We calculated the volume per atom, Fermi velocity and density of 12 crystals of space group Pmm2 with PBEsol in VASP 6.6.1. The table collects the results.

| crystal | volume per atom (Å³) | mean Fermi velocity (×10⁵ m/s) | density (g/cm³) |
|---|---|---|---|
| CaS3 | 20.8 | 13.5 | 2.7 |
| CsGaTeO | 28.8 | 9.1 | 5.0 |
| AlBiAsP | 27.1 | 5.5 | 5.2 |
| GaBSbN | 16.7 | 8.5 | 5.4 |
| SiSn2C | 20.1 | 7.1 | 5.7 |
| Y2HfNb | 24.2 | 2.5 | 7.7 |
| TaGe2Pb | 25.1 | 3.5 | 8.8 |
| FeCo2Pd | 11.8 | 2.6 | 9.9 |
| TaVGe2 | 15.3 | 4.4 | 10.2 |
| DyZrHf2 | 23.1 | 1.0 | 11.0 |
| TaNbCN | 11.0 | 3.7 | 11.4 |
| PtIrSi2 | 14.0 | 5.0 | 13.2 |

As a tendency, a lower density is found together with a higher Fermi velocity. Compared with Y2HfNb, PtIrSi2 has the higher Fermi velocity (5.0 ×10⁵ m/s against 2.5 ×10⁵ m/s), yet its density is higher, at 13.2 g/cm³ against 7.7 g/cm³.